**Computed Young's modulus and density of states near the Fermi level for crystals of space group P4/mmm**

For this sheet I ran PBEsol calculations in Quantum ESPRESSO on 8 crystals of space group P4/mmm. The table gives the resulting Young's modulus and density of states near the Fermi level. The mean atomic mass is not a result of my calculations. It follows directly from the formula.

| crystal | Young's modulus (GPa) | mean atomic mass (u) | DOS within 0.2 eV of the Fermi level (states/eV per atom) |
|---|---|---|---|
| CoNiSi4 | 216.49 | 38.33 | 0.185 |
| ZnNi | 194.19 | 62.04 | 0.298 |
| NbW3 | 340.54 | 161.11 | 0.378 |
| NbCo2Cu | 180.45 | 68.58 | 0.654 |
| CaYPS | 129.67 | 48.00 | 0.036 |
| SrAuO2 | 128.28 | 79.15 | 0.119 |
| Al2NiCu | 177.67 | 44.05 | 0.225 |
| V2AlFe3 | 292.07 | 49.40 | 0.842 |

Among these crystals, the Young's modulus of NbW3 is highest, at 340.54 GPa, while that of SrAuO2 is lowest, at 128.28 GPa. Crystals with a higher density of states near the Fermi level mostly have a higher Young's modulus as well. The tendency does not hold for NbCo2Cu and CoNiSi4: although the density of states near the Fermi level of NbCo2Cu (0.654 states/eV per atom) is higher than that of CoNiSi4 (0.185 states/eV per atom), the Young's modulus of NbCo2Cu (180.45 GPa) is lower than that of CoNiSi4 (216.49 GPa).